# Calculated defect formation energy and maximum gap near the Fermi level of point defects in crystals that contain silicon

The table below lists the defect formation energy and maximum gap near the Fermi level of 13 point defects in crystals that contain silicon, calculated with PBEsol in VASP.

```
crystal	crystal structure	defect	defect formation energy (eV)	max. gap near the Fermi level (eV)
SiGe2	Imma	Ge-on-Si antisite, cell of 30 atoms	0.01	0.366
Si5Ge2	Cm	Ge-on-Si antisite (site 9 of 10), cell of 28 atoms	-0.03	0.402
TiSiC2	P3m1	Ti-on-Si antisite, cell of 36 atoms	-0.50	1.039
HfSi5N8	I-4	N vacancy (next to 2 Si), cell of 27 atoms	3.08	1.125
SiGe5N8	Cc	Ge vacancy (site 5 of 5), cell of 27 atoms	9.41	1.743
SiC	P6_3mc	C-on-Si antisite (site 3 of 3), cell of 48 atoms	3.24	1.833
Si4SeN4O	Cm	N interstitial, cell of 31 atoms	3.94	1.891
HfSiO4	Pmn2_1	O interstitial, cell of 49 atoms	1.72	2.765
Si5GeN8	Cc	Si vacancy (site 4 of 5), cell of 27 atoms	11.87	2.936
Zr2SiGeO8	P-4m2	O vacancy (next to 1 Ge and 1 Zr), cell of 23 atoms	4.24	3.726
SiGeO4	C222_1	O vacancy (site 2 of 2), cell of 23 atoms	4.03	4.535
SiO2	C2	O vacancy (site 5 of 5), cell of 35 atoms	5.91	4.648
ZrSi3O8	P3	O vacancy (site 3 of 4), cell of 35 atoms	5.31	4.809
```

On the whole, the defect formation energy follows the maximum gap near the Fermi level, with a larger maximum gap near the Fermi level usually accompanied by a higher defect formation energy. Compared with the Ge vacancy in SiGe5N8, the O vacancy in SiGeO4 has the larger maximum gap near the Fermi level (4.535 eV against 1.743 eV), but its defect formation energy, 4.03 eV, is lower than the 9.41 eV of the Ge vacancy in SiGe5N8. Of all entries, the O vacancy in ZrSi3O8 has the largest maximum gap near the Fermi level (4.809 eV) and the Ge-on-Si antisite in SiGe2 the smallest (0.366 eV). A mean maximum gap near the Fermi level of 3.729 eV holds for the 6 crystals that contain oxygen, against 1.349 eV for all others.